Table of band gaps for crystals of space group P2_1/c that contain sulfur

We ran PBE calculations in Quantum ESPRESSO 7.5 for 11 crystals of space group P2_1/c that contain sulfur. The table shows the resulting band gaps. The column with mean atomic mass is not a result of the calculations. It follows directly from the formula.

| crystal | mean atomic mass (u) | band gap (eV) |
|---|---|---|
| Li2SO4 | 15.7 | 6.1 |
| K3GaS3 | 40.5 | 2.7 |
| MgBeS4 | 26.9 | 2.0 |
| CaBeS4 | 29.6 | 1.9 |
| SnPS3 | 49.2 | 1.8 |
| SrBeS4 | 37.5 | 0.9 |
| BaBeS4 | 45.8 | 0.8 |
| LaAgTeS | 101.6 | 0.7 |
| CuAgS2 | 58.9 | 0.0 |
| FeTeS | 71.8 | 0.0 |
| TaRuS4 | 68.4 | 0.0 |

Crystals with a larger band gap tend to have a lower mean atomic mass. Compare K3GaS3 (band gap 2.7 eV, mean atomic mass 40.5 u) with CaBeS4 (band gap 1.9 eV, mean atomic mass 29.6 u). K3GaS3 has the larger band gap, yet the higher mean atomic mass. LaAgTeS and CuAgS2 are also an exception. LaAgTeS has the larger band gap (0.7 eV against 0.0 eV). But its mean atomic mass is higher: 101.6 u against 58.9 u. With PBE, calculated band gaps usually fall below measured ones.